Below you'll find distance to the site's neighbours, change in volume per atom and maximum gap near the Fermi level for 9 point defects in crystals that contain gallium. These are calculated values. I used GPAW 26.7.0 with r2SCAN.

```
crystal	crystal structure	defect	mean distance to neighbours (Å)	change in volume (%)	max. gap near the Fermi level (eV)
GaAlAs2	R3m	Si-doped, cell of 28 atoms	2.401	0.026	1.3
Al2GaAs3	P3m1	11.1% Si	2.411	-0.056	1.3
Al2GaAs2P	Pm	Ge-doped, cell of 24 atoms	2.456	1.348	1.3
Al3Ga2As5	R3m	Ge-doped, cell of 30 atoms	2.517	0.766	0.9
GaAs	zinc blende	12.5% Si	2.399	-0.291	0.8
Ga2CdS4	spinel	12.5% Sb	2.595	1.322	0.7
AlGa2Sb3	Cm	8.33% Te	2.771	1.605	0.6
Zn2GaCuS4	I-42m	25% Br	2.665	11.064	0.6
GaInAs2	R3m	Mg-doped, cell of 28 atoms	2.557	-0.696	0.2
```

The distance to the site's neighbours ranges from 2.399 Å for GaAs with 12.5% Si to 2.771 Å for AlGa2Sb3 with 8.33% Te. Crystals with a larger distance to the site's neighbours mostly have a smaller maximum gap near the Fermi level. It's a tendency, not a rule. Ge-doped Al2GaAs2P and GaAs with 12.5% Si go against this. Ge-doped Al2GaAs2P has the larger distance to the site's neighbours of the two (2.456 Å against 2.399 Å), but its maximum gap near the Fermi level is larger: 1.3 eV against 0.8 eV. Group the crystals by whether they contain arsenic. The 6 that do have a mean distance to the site's neighbours of 2.457 Å. The others come to 2.677 Å.